Using PBEsol in the unnamed plane-wave code, we computed the density of states near the Fermi level, work function, maximum atomic spin moment and mean nearest-neighbour distance of 10 films with (010) faces. The table summarizes what came out.

```
crystal          crystal structure                    film  DOS within 0.2 eV of the Fermi level (states/eV per atom)  work function (eV)  max. spin moment of an atom (μB)  mean nearest-neighbour distance (Å)
CrIn2TeO8(010)                Cmmm                   3.4 Å                                                      0.347                5.84                               1.8                               1.9757
NbVO4(010)                  P2_1/c                   9.4 Å                                                      0.420                5.27                               1.4                               1.8875
MnFeCo(010)                      –  8 Å, Mn at the surface                                                      1.342                4.92                               2.7                               2.3742
Al6CoNiRu4(010)               Cmmm                   6.2 Å                                                      0.754                4.90                               0.0                               2.5066
FeCoNi(010)                      –  9 Å, Fe at the surface                                                      1.175                4.77                               2.8                               2.4309
AlFeCo(010)                      –  8 Å, Al at the surface                                                      0.791                4.59                               2.3                               2.3592
Co2CuAg(010)                    Cm                   3.9 Å                                                      1.038                4.45                               1.8                               2.3665
FeNiB(010)                       –  8 Å, Fe at the surface                                                      0.800                4.05                               2.4                               2.0296
Ti3CrN4(010)                  C2/m                   7.4 Å                                                      0.482                3.59                               1.5                               1.9795
Y2Mn2AlSb(010)                Amm2                   3.9 Å                                                      0.897                3.54                               3.3                               2.6912
```

Of the crystals listed, Y2Mn2AlSb(010) has the largest maximum atomic spin moment (3.3 μB) and Al6CoNiRu4(010) has the smallest maximum atomic spin moment (0.0 μB). Sorting by maximum atomic spin moment and by density of states near the Fermi level gives broadly similar orders, since crystals with a larger maximum atomic spin moment tend to have a higher density of states near the Fermi level. CrIn2TeO8(010) and Al6CoNiRu4(010) go against this tendency. The maximum atomic spin moment of CrIn2TeO8(010) (1.8 μB) is larger than that of Al6CoNiRu4(010) (0.0 μB), yet its density of states near the Fermi level (0.347 states/eV per atom) is lower than the density of states near the Fermi level of Al6CoNiRu4(010) (0.754 states/eV per atom).